Calculated elastic constant C44, Poisson's ratio and volume per atom for crystals with the zinc-blende structure that contain nitrogen

Below are the elastic constant C44, Poisson's ratio and volume per atom for 7 crystals with the zinc-blende structure that contain nitrogen. All values were calculated with PET-OMat-S using UPET.

| crystal | C44 (GPa) | Poisson's ratio | volume per atom (Å³) |
|---|---|---|---|
| AlN | 177 | 0.23 | 10.66 |
| GaN | 146 | 0.24 | 11.76 |
| InN | 80 | 0.30 | 16.11 |
| ScN | 71 | 0.34 | 14.67 |
| FeN | 79 | 0.40 | 9.43 |
| CoN | 37 | 0.43 | 9.59 |
| NiN | 29 | 0.46 | 10.05 |

The Poisson's ratio ranges from 0.23 for AlN to 0.46 for NiN. On the whole, the elastic constant C44 is lower where the Poisson's ratio is higher. The tendency does not hold for FeN and ScN: FeN has the higher Poisson's ratio, 0.40 against 0.34, but a higher elastic constant C44, 79 GPa against 71 GPa. For AlN 0.23, GaN 0.24, InN 0.30, where a single element moves down its group, the Poisson's ratio rises every time.